In the table, 13 point defects in crystals that contain aluminium are given with their defect formation energy, maximum gap near the Fermi level and outward shift of the neighbours, which were obtained from PBEsol calculations in VASP.

```
crystal      crystal structure                                                                   defect  defect formation energy (eV)  max. gap near the Fermi level (eV)  mean outward shift of neighbours (Å)
AlInAs2                  P-4m2    Al vacancy, −2.4% biaxial strain in the (001) plane, cell of 31 atoms                           3.6                               0.506                                  −0.4
Al4In2As3P3                 Cm                         P-on-Al antisite (site 3 of 4), cell of 36 atoms                           2.7                               0.519                                   0.0
AlGa4As4P                  R3m                         P-on-As antisite (site 4 of 4), cell of 30 atoms                          −0.2                               0.818                                  −0.1
AlGaIn2O6                P-6m2                               O vacancy (next to 1 Al), cell of 29 atoms                           4.7                               0.891                                   0.2
AlGa2In2P5                  Cm         Ga-on-P antisite (next to 2 Al, 1 Ga and 1 In), cell of 30 atoms                           2.9                               0.911                                   0.1
Al6SbAs3P2                  Cm                                       Sb-on-P antisite, cell of 36 atoms                           1.2                               1.044                                   0.2
InAlN2                   I-42d                                      Al-on-In antisite, cell of 32 atoms                          −2.5                               1.500                                  −0.2
MgAl2C2                  P-3m1                                      Mg-on-Al antisite, cell of 30 atoms                           2.1                               1.744                                   0.1
Al2Ga9InN12                 Cm                        Al-on-Ga antisite (site 4 of 6), cell of 24 atoms                          −1.7                               2.075                                   0.0
AlGa3O6                     Cm                                O vacancy (site 4 of 6), cell of 29 atoms                           5.0                               2.275                                   0.0
GaAlN2                    P3m1                                      Al-on-Ga antisite, cell of 36 atoms                          −1.8                               2.955                                   0.0
Al3GaO6                     R3                                      Al-on-Ga antisite, cell of 40 atoms                          −3.0                               4.938                                  −0.1
LiAlO2                    R-3m  Li vacancy, −0.75% biaxial strain in the (0001) plane, cell of 27 atoms                           5.0                               6.645                                   0.0
```

Between defect formation energy and maximum gap near the Fermi level, no clear connection can be made out for these crystals. Averaged over the 4 crystals that contain oxygen, the maximum gap near the Fermi level is 3.687 eV. For the remaining crystals, the average is 1.341 eV. The largest maximum gap near the Fermi level in the table is found for the Li vacancy in LiAlO2 (6.645 eV), the smallest for the Al vacancy in AlInAs2 (0.506 eV). The defects are neutral, and their energies refer to atoms exchanged with the pure elements.